## Calculated defect formation energy and maximum shift of a host atom of point defects in crystals that contain germanium

Given below are defect formation energy and maximum shift of a host atom of 6 point defects in crystals that contain germanium, as calculated with optB88-vdW using CP2K.

| crystal | crystal structure | defect | defect formation energy (eV) | max. shift of a host atom (Å) |
|---|---|---|---|---|
| GeBi2Te4 | R-3m | Bi-on-Ge antisite, cell of 28 atoms | 0.3 | 0.197 |
| GeSb2Te4 | R-3m | Ge vacancy, cell of 27 atoms | 0.7 | 0.552 |
| BaSrZn2Ge2 | P-6m2 | Ge interstitial, cell of 25 atoms | 1.2 | 1.526 |
| GeSnSe2 | Pmc2_1 | Ge vacancy, cell of 31 atoms | 1.8 | 0.380 |
| Ge3Bi2Te6 | R3m | Te vacancy (site 2 of 6), cell of 32 atoms | 2.0 | 0.313 |
| Si3Ge4Sn | Pmm2 | Si vacancy (site 2 of 2), cell of 31 atoms | 2.1 | 0.429 |

The defect formation energy and the maximum shift of a host atom appear unrelated here. The Si vacancy in Si3Ge4Sn has the highest defect formation energy in the table, at 2.1 eV. The Bi-on-Ge antisite in GeBi2Te4 has the lowest, at 0.3 eV.